Films with (11-20) faces compared by work function, mean nearest-neighbour distance and surface energy

Values: work function, mean nearest-neighbour distance and surface energy of 21 films with (11-20) faces, obtained from PBEsol calculations run in the unnamed plane-wave code.

```
crystal          crystal structure    film  work function (eV)  mean nearest-neighbour distance (Å)  surface energy (J/m²)
MgSnAs2(11-20)                 R3m   6.4 Å               5.019                               2.5526                   0.59
Pd2Te3(11-20)                  R-3  10.6 Å               4.888                               2.6441                   0.49
GaInP2(11-20)                 R-3m   7.5 Å               4.861                               2.4543                   0.64
NiTe(11-20)              NiAs type   9.9 Å               4.638                               2.5257                   0.72
MnFeNiPt(11-20)                R3m   8.0 Å               4.498                               2.4474                   2.28
Ni2SbAs(11-20)               P-6m2   3.8 Å               4.437                               2.3397                   0.81
PbTe(11-20)              NiAs type   6.7 Å               4.430                               3.1446                   0.46
NbGe2(11-20)                P6_222   3.3 Å               4.334                               2.4936                   1.71
TiTaWC3(11-20)                P3m1   6.2 Å               4.263                               2.0659                   3.38
InAuSn(11-20)                 R-3m   9.3 Å               4.254                               2.7924                   0.60
RbCd4As3(11-20)               R-3m   6.7 Å               4.249                               2.7599                   0.46
ZnAl3C3(11-20)                 R3m   5.1 Å               4.239                               1.8921                   1.84
ThCd2(11-20)                P6/mmm  12.6 Å               4.001                               3.0305                   1.13
WN2(11-20)                   P-6m2   7.2 Å               3.941                               1.5858                   3.76
HfTaC2(11-20)                 R-3m   4.8 Å               3.888                               2.1744                   3.92
NbVC2(11-20)                 P-6m2   4.4 Å               3.827                               1.9913                   2.72
TaMoCN(11-20)                P-6m2   7.2 Å               3.771                               2.0549                   1.40
WMoN2(11-20)                  P3m1   4.4 Å               3.715                               1.9537                   1.62
ZrSiC2(11-20)                 P3m1   4.9 Å               3.506                               1.9437                   1.79
Zr2S(11-20)              CdI2 type  10.6 Å               3.395                               2.4940                   1.82
BaZnGaPt(11-20)                R3m   8.8 Å               3.134                               2.6840                   0.83
```

The 3 crystals that contain tungsten have a mean surface energy of 2.92 J/m², the others one of 1.34 J/m². Crystals with a higher surface energy mostly have a smaller mean nearest-neighbour distance. MnFeNiPt(11-20) goes against this: its surface energy is higher than that of WMoN2(11-20) (2.28 J/m² against 1.62 J/m²), yet its mean nearest-neighbour distance is larger (2.4474 Å against 1.9537 Å).